**Defect formation energy and gap between filled and empty levels for a set of point defects in crystals that contain arsenic**

Listed below are the defect formation energy and gap between filled and empty levels of 11 point defects in crystals that contain arsenic. All values were obtained from calculations with PBE in GPAW.

\begin{tabular}{lrrrr}
\hline
crystal & crystal structure & defect & defect formation energy (eV) & gap between filled and empty levels (eV) \\
\hline
Al2AsP & P3m1 & P-on-As antisite, cell of 36 atoms & -0.327 & 1.747 \\
GeAsSe & – & Se-on-Ge antisite (site 1 of 2), sheet, cell of 24 atoms & 1.915 & 0.818 \\
AlGa2As3 & P3m1 & Al-on-Ga antisite (site 2 of 2), cell of 24 atoms & -0.273 & 0.652 \\
LiGaAsI & R3m & I-on-Li antisite, cell of 28 atoms & 1.710 & 0.621 \\
Al2In2Sb3As & Pmm2 & As-on-Sb antisite (site 1 of 2), cell of 32 atoms & -0.324 & 0.037 \\
Ga2In2SbAs3 & Cm & Sb-on-As antisite (site 2 of 3), cell of 32 atoms & 0.371 & 0.023 \\
AlIn4As5 & R3m & As vacancy (site 3 of 5), cell of 29 atoms & 2.254 & 0.000 \\
Ga3In2As5 & R3m & In interstitial, cell of 31 atoms & 2.240 & 0.000 \\
AlGa5As6 & C222 & As vacancy (next to 1 Al and 3 Ga), cell of 23 atoms & 3.143 & 0.000 \\
In4As3P & R3m & As vacancy (site 2 of 3), cell of 31 atoms & 2.261 & 0.000 \\
Al5GaAs6 & Cm & H interstitial, cell of 37 atoms & 1.694 & 0.000 \\
\hline
\end{tabular}

For most entries, a larger gap between filled and empty levels is accompanied by a lower defect formation energy. The Se-on-Ge antisite in GeAsSe and the As-on-Sb antisite in Al2In2Sb3As run against this tendency. Although the Se-on-Ge antisite in GeAsSe has the larger gap between filled and empty levels (0.818 eV, compared with 0.037 eV for the As-on-Sb antisite in Al2In2Sb3As), its defect formation energy of 1.915 eV is higher than the -0.324 eV of the As-on-Sb antisite in Al2In2Sb3As. The defects are neutral, and their energies refer to atoms exchanged with the pure elements.